**Calculated density of states near the Fermi level and net spin moment per atom of crystals of three elements**

The unnamed code was used with r2SCAN to calculate the density of states near the Fermi level and net spin moment per atom of the 17 crystals of three elements tabulated below. All structures were relaxed with PBEsol in an earlier step, and were not relaxed again for these calculations.

\begin{tabular}{lrr}
\hline
crystal & DOS within 0.2 eV of the Fermi level (states/eV per atom) & net moment per atom (μB) \\
\hline
Fe6AgPt (P4/mmm) & 1.0 & 2.180 \\
FeCoNi (P3m1) & 0.9 & 1.763 \\
HfMnCo (Imma) & 0.9 & 0.904 \\
Co2Ni2Pt (R3m) & 0.9 & 1.098 \\
Ti2Al3Co3 (R3m) & 0.9 & 0.641 \\
FeNi2Pt (Cmmm) & 0.7 & 1.235 \\
TaFeGe (P-62m) & 0.7 & 0.616 \\
InCo2Cu (Cm) & 0.6 & 0.807 \\
Fe2Ni2N (P4/mmm) & 0.6 & 1.325 \\
NaMnP (P4/nmm) & 0.6 & 0.658 \\
MnFeP2 (Pmn2\_1) & 0.6 & 0.422 \\
KFe2As2 (I4/mmm) & 0.6 & 0.482 \\
Rb2OsBr6 (Fm-3m) & 0.6 & 0.222 \\
Fe3TeO6 (R3) & 0.5 & 0.415 \\
CeTl3F6 (Fm-3m) & 0.4 & 0.087 \\
ScCrH2 (Pmmm) & 0.3 & 0.587 \\
CoRuSi2 (P2\_1) & 0.1 & 0.250 \\
\hline
\end{tabular}

There is a broad tendency for a higher density of states near the Fermi level to go with a larger net spin moment per atom. Ti2Al3Co3 and Fe2Ni2N go against this tendency. The density of states near the Fermi level of Ti2Al3Co3 is higher (0.9 states/eV per atom compared with 0.6 states/eV per atom), but its net spin moment per atom, at 0.641 μB, is smaller than the 1.325 μB of Fe2Ni2N. Likewise, Rb2OsBr6 has a higher density of states near the Fermi level than ScCrH2 (0.6 states/eV per atom versus 0.3 states/eV per atom), whilst its net spin moment per atom is smaller (0.222 μB versus 0.587 μB). The 3 crystals that contain platinum have a mean net spin moment per atom of 1.504 μB. For the remaining entries the mean is 0.656 μB. Fe6AgPt has the largest net spin moment per atom of all entries, at 2.180 μB. At the other end is CeTl3F6, with 0.087 μB.